## Computed maximum gap near the Fermi level and maximum atomic spin moment of selected point defects in crystals that contain magnesium

This table lists the maximum gap near the Fermi level and maximum atomic spin moment of 8 point defects in crystals that contain magnesium, calculated with BLYP in SIESTA 5.4.2. The geometries used here were obtained from an earlier relaxation with r2SCAN.

\begin{tabular}{lrrrr}
\hline
crystal & crystal structure & defect & max. gap near the Fermi level (eV) & max. spin moment of an atom (μB) \\
\hline
MgTiO3 & R3c & Ta-doped, cell of 40 atoms & 3.434 & 0.166 \\
MgGeN2 & Pna2\_1 & In-doped, cell of 32 atoms & 2.557 & 0.174 \\
MgScGaO4 & R3m & Li-doped, cell of 28 atoms & 3.328 & 0.217 \\
Ba3MgTaNbO9 & P3m1 & Ba vacancy (site 2 of 3), cell of 29 atoms & 2.802 & 0.317 \\
Mg2TiGeO6 & R3 & Mg vacancy (site 2 of 2), cell of 39 atoms & 3.160 & 0.338 \\
MgAlInO4 & Imma & In vacancy, cell of 27 atoms & 2.756 & 0.445 \\
MgZn2O3 & P6\_3mc & Zn vacancy (site 1 of 2), cell of 47 atoms & 1.622 & 0.458 \\
MgScSe2I & I-4m2 & Zr-doped, cell of 25 atoms & 1.594 & 0.588 \\
\hline
\end{tabular}

The maximum atomic spin moment and the maximum gap near the Fermi level broadly move in opposite directions: where the maximum atomic spin moment is larger, the maximum gap near the Fermi level is usually smaller. The Mg vacancy in Mg2TiGeO6 and In-doped MgGeN2 run against the tendency: with a maximum atomic spin moment of 0.338 μB against 0.174 μB, the Mg vacancy in Mg2TiGeO6 has the larger maximum atomic spin moment, whereas its maximum gap near the Fermi level, 3.160 eV against 2.557 eV, is larger.